**Data for crystals of space group P4/mmm that contain sulfur: calculated minimum optical phonon frequency, elastic constant C13 and elastic constant C11**

We calculated the minimum optical phonon frequency, elastic constant C13 and elastic constant C11 of 17 crystals of space group P4/mmm that contain sulfur with PET-MAD-S 1.6. The calculations were run in UPET, and the results are collected in the table below.

```
crystal	min. optical phonon at Γ (cm⁻¹)	C13 (GPa)	C11 (GPa)
WTeS6	-149	10	181
SnPbTeS	-148	11	80
K4Cd2CS2	18	14	32
GeSnS2	-166	15	95
MgZn3Bi2S	-157	16	89
Hf2SeSCl4	-57	18	120
Li4Cd2CS2	-81	20	97
HgGeTeS	-216	29	114
CdSnSeS	-66	29	100
LaSc2S4I	-33	30	78
CaMgS2	116	31	128
AlCdS2F	-185	34	173
GaInS2	-62	37	101
CdHgS2	53	58	113
BeHgS2	-368	62	142
ZnHgS2	-88	66	128
Ni2SO	48	115	230
```

In this table the elastic constant C13 and the minimum optical phonon frequency show no clear relation to each other. Of the crystals listed, CaMgS2 has the highest minimum optical phonon frequency, at 116 cm⁻¹, and BeHgS2 has the lowest minimum optical phonon frequency, at −368 cm⁻¹. When checking the phonon frequencies below, look first for negative entries. Each of them marks an imaginary frequency, which means the structure is not stable in the form listed. Not all crystals in this list are known to be makeable, and calculations like these cannot settle that. Some exist only on paper.